This memo reports the formation energy and mean nearest-neighbour distance of 10 crystals of space group Cmcm. All values were calculated with SevenNet-0+D3(BJ) using SevenNet 0.13.0.

| crystal | formation energy (eV/atom) | mean nearest-neighbour distance (Å) |
|---|---|---|
| YScInN3 | -1.2777 | 2.28 |
| Li4GeO4 | -2.1129 | 1.85 |
| K2SiO3 | -2.3851 | 2.05 |
| LiBF4 | -2.9367 | 1.51 |
| RbBF4 | -3.0087 | 1.65 |
| MgTi2O5 | -3.0697 | 1.89 |
| Y3NbO7 | -3.3668 | 2.10 |
| La3NbO7 | -3.3757 | 2.17 |
| LaY2NbO7 | -3.3964 | 2.12 |
| MgHf2O5 | -3.4011 | 2.02 |

At -1.2777 eV/atom, the formation energy of YScInN3 is the highest in this set. That of MgHf2O5, at -3.4011 eV/atom, is the lowest. From these data, no systematic connection between formation energy and mean nearest-neighbour distance can be identified. For the 3 crystals in the table that contain niobium, the mean formation energy amounts to -3.3796 eV/atom. The remaining crystals average -2.5988 eV/atom.